### Table of lattice parameter a and formation energy for crystals of space group P-4m2 that contain nickel

This table holds lattice parameter a and formation energy for 9 crystals of space group P-4m2 that contain nickel. The values come from SevenNet-l3i5 calculations run in SevenNet 0.13.0. Unlike the other columns, the mean atomic mass comes from the formula and was not calculated.

| crystal | mean atomic mass (u) | a (Å) | formation energy (eV/atom) |
|---|---|---|---|
| VFeNi3Pd3 | 75.3 | 3.754 | -0.098 |
| NiPd2IrGe2 | 101.5 | 3.752 | -0.389 |
| Co2NiIrGe2 | 85.7 | 3.595 | -0.124 |
| Co3Ni3Ru2 | 69.4 | 3.572 | 0.114 |
| Co3Ni3Cu2 | 60.0 | 3.542 | 0.049 |
| MnFe3CoNi3 | 57.2 | 3.537 | 0.001 |
| Fe2Co3Ni3 | 58.1 | 3.536 | -0.051 |
| Ti4Ni3P8 | 41.0 | 3.475 | -0.849 |
| NiPd2SiGe2 | 74.1 | 3.348 | -0.323 |

No crystal here exceeds the lattice parameter a of VFeNi3Pd3, which is 3.754 Å, and none falls below that of NiPd2SiGe2, which is 3.348 Å. There is a tendency for the lattice parameter a to be larger in crystals whose mean atomic mass is higher. An exception appears with NiPd2SiGe2 (mean atomic mass 74.1 u, lattice parameter a 3.348 Å) and MnFe3CoNi3 (mean atomic mass 57.2 u, lattice parameter a 3.537 Å): the crystal with the higher mean atomic mass, NiPd2SiGe2, has the smaller lattice parameter a.